Table of density of states near the Fermi level and defect formation energy for iridium vacancies

Calculations with PBEsol in GPAW gave the density of states near the Fermi level and defect formation energy of 9 iridium vacancies, which are collected in this table.

| crystal | crystal structure | defect | DOS within 0.4 eV of the Fermi level (states/eV per atom) | defect formation energy (eV) |
|---|---|---|---|---|
| SrIrP | P2_13 | Ir vacancy, cell of 23 atoms | 0.31 | 1.727 |
| Be2AlGaIr4 | R-3m | Ir vacancy (next to 1 Al, 4 Be and 3 Ga), cell of 31 atoms | 0.36 | 1.892 |
| Al3Cu2Ir | Cmmm | Ir vacancy, cell of 23 atoms | 0.24 | 1.615 |
| VIr | P4/mmm | Ir vacancy, +0.75% biaxial strain in the (001) plane, cell of 31 atoms | 1.07 | 3.301 |
| IrMoO5 | Amm2 | Ir vacancy, cell of 27 atoms | 0.27 | 2.175 |
| TiIr2WO8 | Cmm2 | Ir vacancy (site 2 of 2), cell of 23 atoms | 0.40 | 0.545 |
| Ba2IrO4 | I4/mmm | Ir vacancy, cell of 34 atoms | 0.56 | 0.530 |
| Lu2AgIrBi2 | R3m | Ir vacancy, cell of 23 atoms | 0.22 | 1.277 |
| LiGa2Ir | I4/mmm | Ir vacancy, +1.5% biaxial strain in the (001) plane, cell of 31 atoms | 0.39 | 2.040 |

The density of states near the Fermi level and the defect formation energy appeared unrelated across the table. The defects were neutral, and their energies were for atoms exchanged with the pure elements.